## Lattice parameter c, band gap and mean nearest-neighbour distance of crystals of space group Cmcm that contain sulfur

For 8 crystals of space group Cmcm that contain sulfur, the table gives the lattice parameter c, band gap and mean nearest-neighbour distance as calculated in CP2K 2026.2 at the PBE level.

```
crystal     c (Å)  band gap (eV)  mean nearest-neighbour distance (Å)
CdSO4        7.37          2.684                                1.636
CaIrS2O      8.06          0.000                                2.275
LiZrCuS3     9.78          0.502                                2.418
ZrCuAgS3     9.84          0.529                                2.453
CaIrS3       8.82          0.000                                2.485
KZrCuS3      9.83          0.629                                2.507
ZrTlCuS3     9.82          0.630                                2.519
Ga2Tl2Te3S   6.81          0.542                                2.736
```

Sorting the rows by mean nearest-neighbour distance leaves the lattice parameter c without any recognisable pattern. The lattice parameter c is largest for ZrCuAgS3, at 9.84 Å, and smallest for Ga2Tl2Te3S, at 6.81 Å. The 4 crystals that contain copper have a mean lattice parameter c of 9.82 Å, the others a mean of 7.77 Å.

PBE usually gives band gaps that are smaller than the measured ones.